Results for crystals of space group Pm-3m: density, density of states near the Fermi level, formation energy and mean nearest-neighbour distance

Calculations with HSE06 in the unnamed plane-wave code yield the density, density of states near the Fermi level, formation energy and mean nearest-neighbour distance of the 6 crystals of space group Pm-3m in the table.

| crystal | density (g/cm³) | DOS within 0.2 eV of the Fermi level (states/eV per atom) | formation energy (eV/atom) | mean nearest-neighbour distance (Å) |
|---|---|---|---|---|
| InNi3N | 9.0 | 0.17 | −0.20 | 2.0733 |
| Y3InN | 5.9 | 0.35 | −1.14 | 2.5998 |
| Sc3InN | 5.0 | 0.40 | −1.23 | 2.4087 |
| Ti4C3N | 5.1 | 0.16 | −1.28 | 2.1387 |
| Zr4C3N | 6.8 | 0.15 | −1.28 | 2.3293 |
| Hf4C3N | 12.9 | 0.13 | −1.31 | 2.3059 |

Crystals with a higher formation energy tend to have a higher density of states near the Fermi level as well. A counterexample is InNi3N, whose formation energy of −0.20 eV/atom is higher than the −1.23 eV/atom of Sc3InN, while its density of states near the Fermi level, 0.17 states/eV per atom, is lower than the 0.40 states/eV per atom found for Sc3InN. The formation energy ranges from −1.31 eV/atom for Hf4C3N to −0.20 eV/atom for InNi3N.